**Calculated density and mean nearest-neighbour distance of crystals of two elements**

The table below lists the density and mean nearest-neighbour distance of 14 crystals of two elements, calculated with PET-MAD-S 1.6+D3(BJ) in UPET. The column for the mean atomic mass is derived from the formula of each crystal rather than from the calculations.

| crystal | structure | mean atomic mass (u) | density (g/cm³) | mean nearest-neighbour distance (Å) |
|---|---|---|---|---|
| PtS2 | CdI2 type | 86.4 | 7.75 | 2.387 |
| RbH | rock salt | 43.2 | 2.77 | 2.961 |
| Ag2O | Pn-3m | 77.2 | 7.24 | 2.051 |
| ScN | zinc blende | 29.5 | 3.43 | 2.100 |
| HgSe | zinc blende | 139.8 | 7.93 | 2.669 |
| AlN | WC type | 20.5 | 3.99 | 2.049 |
| SrS | rock salt | 59.8 | 3.65 | 3.008 |
| SrC2 | C2/m | 37.2 | 3.23 | 1.748 |
| CO2 | I-42d | 14.7 | 3.25 | 1.388 |
| LaAs2 | P2_1/c | 96.3 | 6.40 | 2.664 |
| AuBr | P4_2/ncm | 138.4 | 8.41 | 2.479 |
| HCl | I4mm | 18.2 | 1.64 | 1.286 |
| As2S3 | P2_1/c | 49.2 | 3.45 | 2.268 |
| TiBr4 | C2/c | 73.5 | 4.13 | 2.407 |

In most cases, a higher mean atomic mass is accompanied by a larger mean nearest-neighbour distance. Compared with RbH, PtS2 has the higher mean atomic mass (86.4 u against 43.2 u) and nevertheless the smaller mean nearest-neighbour distance (2.387 Å against 2.961 Å), contrary to the tendency. Another case of this kind concerns AuBr and SrS. Of the two, AuBr has the higher mean atomic mass, 138.4 u as opposed to 59.8 u, whereas its mean nearest-neighbour distance is smaller: 2.479 Å against 3.008 Å for SrS. The largest mean nearest-neighbour distance in the table belongs to SrS, at 3.008 Å, while the smallest is that of HCl, at 1.286 Å.